## Calculated mean nearest-neighbour distance, density of states near the Fermi level and Fermi velocity for crystals that contain nickel

For 17 crystals that contain nickel we calculated the mean nearest-neighbour distance, density of states near the Fermi level and Fermi velocity with PBEsol in VASP, and the results are gathered in the table below. Unlike the other columns, the mean atomic mass comes straight from the formula rather than from the calculations.

```
crystal           mean nearest-neighbour distance (Å)  mean atomic mass (u)  DOS within 0.2 eV of the Fermi level (states/eV per atom)  mean Fermi velocity (×10⁵ m/s)
CoNiPt2 (I-4m2)                                  2.61                   127                                                       1.21                            2.85
NiPtMo (Imm2)                                    2.62                   117                                                       0.67                            4.24
Co2NiRh (Cmmm)                                   2.52                    70                                                       1.24                            3.10
CoNiCuPt (Pmmm)                                  2.56                    94                                                       1.39                            2.29
FeNiB2 (Amm2)                                    1.95                    34                                                       0.46                            3.01
MnGaNiPt (F-43m)                                 2.58                    95                                                       0.62                            4.70
NiRu2 (fluorite)                                 2.39                    87                                                       1.62                            3.52
NiCuSn (I4mm)                                    2.59                    80                                                       0.38                            7.35
TiNiPtRu (P4mm)                                  2.57                   101                                                       1.08                            2.12
Ni2GeP (P-6m2)                                   2.34                    55                                                       0.52                            5.41
MnInNiRh (Pmmm)                                  2.65                    83                                                       0.40                            4.43
NiW (Pmma)                                       2.59                   121                                                       0.75                            3.92
Hf2NiIr (P4/mmm)                                 2.74                   152                                                       0.81                            3.62
CoNiSbI (P3m1)                                   2.56                    92                                                       0.77                            3.01
FeNiPdPt (R3m)                                   2.53                   104                                                       1.00                            3.46
Ni2AsBr (P-6m2)                                  2.45                    68                                                       0.69                            3.33
CoNiTe2 (P-3m1)                                  2.58                    93                                                       0.73                            3.52
```

Of all the crystals in the table, NiRu2 has the highest density of states near the Fermi level at 1.62 states/eV per atom, while NiCuSn has the lowest at 0.38 states/eV per atom. Crystals with a higher Fermi velocity mostly have a lower density of states near the Fermi level, although the trend is not strict. The tendency does not hold for Hf2NiIr and FeNiB2. Although the Fermi velocity of Hf2NiIr is higher (3.62 ×10⁵ m/s against 3.01 ×10⁵ m/s), its density of states near the Fermi level is higher than that of FeNiB2 (0.81 states/eV per atom against 0.46 states/eV per atom). NiRu2 and FeNiPdPt have nearly the same Fermi velocity, 3.52 ×10⁵ m/s and 3.46 ×10⁵ m/s, yet their density of states near the Fermi level differs clearly, at 1.62 states/eV per atom and 1.00 states/eV per atom. Averaged over the 5 crystals that contain cobalt, the density of states near the Fermi level is 1.07 states/eV per atom, compared with 0.75 states/eV per atom for the rest. Not every crystal here is necessarily one that can be made. Calculations of this kind do not settle that question, and some entries exist only on paper.